Crystals of four elements: calculated band gap, mean nearest-neighbour distance, density and formation energy

This table contains 8 crystals of four elements. Their band gap, mean nearest-neighbour distance, density and formation energy were computed in VASP 6.6.1 with PBEsol.

```
crystal      structure  band gap (eV)  mean nearest-neighbour distance (Å)  density (g/cm³)  formation energy (eV/atom)
Ba2CdHgSe4      Pmn2_1          0.952                                2.765            6.314                     -1.2065
CuAg2PdSn2        Immm          0.000                                2.719            9.496                     -0.1210
Co3Cu2AgSn2       Pmm2          0.000                                2.556            9.813                      0.1012
AlGa2In2As5         C2          0.252                                2.497            5.155                     -0.2743
Fe2Co3Ni3Pd       P31m          0.000                                2.445            9.474                      0.0486
Ta4Nb2C3N3       P-62m          0.000                                2.227           12.472                     -0.8388
LaSc2SbO6          R32          1.111                                2.119            5.762                     -2.9525
BaGaBO4           Pnma          3.750                                1.683            5.416                     -2.5221
```

Where the band gap is larger, the formation energy is mostly lower. An exception is found in AlGa2In2As5 and Ta4Nb2C3N3: the band gap of AlGa2In2As5 is larger (0.252 eV against 0.000 eV), yet its formation energy is higher (-0.2743 eV/atom against -0.8388 eV/atom).